The density of states near the Fermi level and work function shown for these 6 films with (001) faces come from RPBE calculations run in Quantum ESPRESSO. The geometries used here had been relaxed with PBEsol.

```
crystal,crystal structure,film,DOS within 0.2 eV of the Fermi level (states/eV per atom),work function (eV)
Pt(001),fcc,17.6 Å,1.84,5.504
PtSi(001),Pnma,5.9 Å,0.51,4.641
Ta2C(001),Pbcn,10.7 Å,0.50,3.445
NiSi(001),Pnma,8.3 Å,0.44,4.295
TiN(001),rock salt,12.6 Å,0.36,2.672
Ti3CN2(001),I4/mmm,6.4 Å,0.33,2.684
```

Crystals with a larger work function tend to have a higher density of states near the Fermi level, though not in every case. Compared with Ta2C(001), NiSi(001) has the larger work function (4.295 eV against 3.445 eV) and still the lower density of states near the Fermi level (0.44 states/eV per atom against 0.50 states/eV per atom). Pt(001) has the largest work function in the table (5.504 eV). The smallest belongs to TiN(001) (2.672 eV).